# Volume per atom and density of states near the Fermi level across a set of crystals that contain mercury

Calculated values of volume per atom and density of states near the Fermi level for 12 crystals that contain mercury are collected in the table. The calculations used r2SCAN+rVV10 in VASP 6.6.1. The mean atomic mass needs no calculation of the crystal, since the formula fixes it.

```
crystal,volume per atom (Å³),mean atomic mass (u),DOS within 0.2 eV of the Fermi level (states/eV per atom)
HgTe (rock salt),27.84,164,0.57
HgAsSe2 (R-3m),22.84,108,0.44
HgTe (NiAs type),28.36,164,0.42
Hg2Sn (antifluorite),27.64,173,0.35
Li3Hg (Cu3Au type),17.19,55,0.34
HgSnTeSe (P-6m2),32.26,131,0.31
Ag3Hg (Cu3Au type),18.03,131,0.25
LiHg3O2 (R-3m),19.43,107,0.23
HgSnBi2 (R3m),37.84,184,0.22
HgSnSe2 (P-6m2),34.94,119,0.19
HgPbSe2 (P-6m2),35.64,141,0.14
HgSiBiN (P3m1),22.81,113,0.14
```

With 37.84 Å³, HgSnBi2 has the largest volume per atom in the table, while Li3Hg has the smallest, 17.19 Å³. On the whole, the crystals with a larger volume per atom are also those with a higher mean atomic mass, with some exceptions. Against the trend, the mean atomic mass of HgSnSe2 (119 u) is lower than that of Hg2Sn (173 u), even though the volume per atom of HgSnSe2 is larger, 34.94 Å³ against 27.64 Å³. Taking the 4 crystals that contain tin as one group, their mean volume per atom is 33.17 Å³, against 24.02 Å³ for the rest.